# Table of crystals of space group P-6m2: density, elastic constant C13, elastic constant C11 and minimum optical phonon frequency

Below, the density, elastic constant C13, elastic constant C11 and minimum optical phonon frequency of 11 crystals of space group P-6m2 are shown. These values were obtained from MACE-MPA-0 calculations in MACE.

```
crystal     density (g/cm³)  C13 (GPa)  C11 (GPa)  min. optical phonon at Γ (cm⁻¹)
HfTiWC               11.681     107.96      272.2                             34.7
LiZn7                 6.558      48.39       75.5                             31.9
Ti4AlAsC2             4.872      97.92      281.3                            103.4
La2InBiO6             6.779      79.59      170.5                            -36.4
InNi2Ag               8.475      72.20      126.6                             41.9
HfNb3C2N2             9.330     205.54      510.8                             91.2
NiAuPd2Ge2           11.090      96.59      173.4                            -74.5
BaCaO2                4.878      34.72      118.2                            102.3
Zr3TaC4               7.140     102.90      267.3                            117.5
Ru4SiGe              10.191     194.39      347.5                            -93.3
Na6CS                 1.717      10.69       32.4                             54.3
```

The density ranges from 1.717 g/cm³ for Na6CS to 11.681 g/cm³ for HfTiWC. When the crystals are compared, a higher density is usually matched by a higher elastic constant C13. Against this tendency, the elastic constant C13 of InNi2Ag (72.20 GPa) is lower than that of Ti4AlAsC2 (97.92 GPa), although InNi2Ag has a higher density (8.475 g/cm³ against 4.872 g/cm³). The same kind of deviation is also seen when HfTiWC is compared with HfNb3C2N2. A higher density is computed for HfTiWC (11.681 g/cm³ against 9.330 g/cm³). Even so, a lower elastic constant C13 is computed for HfTiWC (107.96 GPa) than for HfNb3C2N2 (205.54 GPa).

A negative frequency in this table is to be read as an imaginary one. Its presence shows that the structure is not stable in this form. Calculations of this kind do not show whether all of these crystals can be made. Some of them exist only on paper.